Calculated birefringence, refractive index and minimum direct gap of crystals of two elements

For 13 crystals of two elements I computed the birefringence, refractive index and minimum direct gap with PBEsol. The calculations were carried out in Quantum ESPRESSO, and the table summarizes the results. Before these calculations, I had relaxed all structures with PBE.

| crystal | birefringence, extraordinary less ordinary index | long-wavelength refractive index | minimum direct gap (eV) |
|---|---|---|---|
| SiC2 (P3m1) | -0.0413 | 2.7 | 2.9 |
| HfO2 (P4_2/nmc) | -0.1152 | 2.2 | 4.8 |
| La2O3 (P-3m1) | -0.0261 | 2.2 | 3.9 |
| Si3N4 (I-43d) | 0.0000 | 2.2 | 4.1 |
| AlN (P6_3/mmc) | 0.1102 | 2.2 | 3.2 |
| AlN (wurtzite) | 0.0534 | 2.1 | 4.0 |
| HfO2 (I4_1/amd) | -0.0199 | 2.0 | 4.7 |
| SiO2 (rutile) | 0.0478 | 1.9 | 5.0 |
| PbF2 (fluorite) | 0.0000 | 1.8 | 4.5 |
| MgO (rock salt) | 0.0000 | 1.8 | 4.4 |
| BeF2 (fluorite) | 0.0000 | 1.6 | 7.2 |
| BeF2 (rutile) | 0.0128 | 1.5 | 8.6 |
| BeF2 (P6_222) | 0.0026 | 1.3 | 8.1 |

The minimum direct gap and the refractive index broadly run against each other in this table. A larger minimum direct gap usually comes with a lower refractive index. This does not hold for HfO2 (P4_2/nmc) and MgO. Although HfO2 (P4_2/nmc) has the larger minimum direct gap (4.8 eV against 4.4 eV), its refractive index (2.2) is higher than that of MgO (1.8).